Calculations with LDA in Quantum ESPRESSO 7.5 yield the band gaps for 9 crystals that contain lead. These values make up the table. Before these calculations, the structures were relaxed with PBE. The mean atomic mass in the table comes from the chemical formula, not from the calculations.

```
crystal     structure  band gap (eV)  mean atomic mass (u)
CsSnPbBr5        Fmmm          2.439                   107
SnPbO2            R3m          1.050                    89
PbTe        rock salt          0.707                   167
SiPbC2            R3m          0.509                    65
HgPb3Se4         R-3m          0.318                   142
Pb2SeS         P4/mmm          0.254                   131
CdPbTe2          R-3m          0.000                   144
Ti2SnPbSe6     P4/mmm          0.000                    90
BaRu2PbO6        Imm2          0.000                    64
```

Within this set, knowing the band gap of a crystal says little about its mean atomic mass. The 3 crystals that contain tin have a mean band gap of 1.163 eV. The others average 0.298 eV.